Maximum zone-centre phonon frequency without LO shift, mean nearest-neighbour distance and density across crystals of space group Cm that contain sulfur

Below are the maximum zone-centre phonon frequency without LO shift, mean nearest-neighbour distance and density of 12 crystals of space group Cm that contain sulfur, all computed with Stillinger-Weber using LAMMPS.

```
crystal      max. phonon at Γ, no LO shift (cm⁻¹)  mean nearest-neighbour distance (Å)  density (g/cm³)
Zn6TeS5                                    456.22                                2.373             4.39
Zn3Cd5S8                                   439.11                                2.414             4.61
Zn5CdSe3S3                                 443.28                                2.395             4.81
Zn6TeSe3S2                                 436.62                                2.418             4.98
Zn3TeSeS                                   428.18                                2.434             5.07
Zn2Cd3HgS6                                 433.65                                2.419             5.16
Cd4TeSe2S                                  356.26                                2.601             5.61
Cd10Se9S                                   351.45                                2.600             5.66
Cd3Hg3SeS5                                 367.80                                2.536             6.41
ZnHg2SeS2                                  423.17                                2.442             6.96
Zn3Hg5Se4S4                                417.61                                2.486             6.97
Hg5SeS4                                    346.39                                2.545             7.82
```

Where the maximum zone-centre phonon frequency without LO shift is higher, the mean nearest-neighbour distance is usually smaller. Not all crystals follow this. Cd4TeSe2S has a higher maximum zone-centre phonon frequency without LO shift than Hg5SeS4 (356.26 cm⁻¹ against 346.39 cm⁻¹) but a larger mean nearest-neighbour distance (2.601 Å against 2.545 Å). At 456.22 cm⁻¹, the maximum zone-centre phonon frequency without LO shift of Zn6TeS5 is the highest in the table. At 346.39 cm⁻¹, that of Hg5SeS4 is the lowest.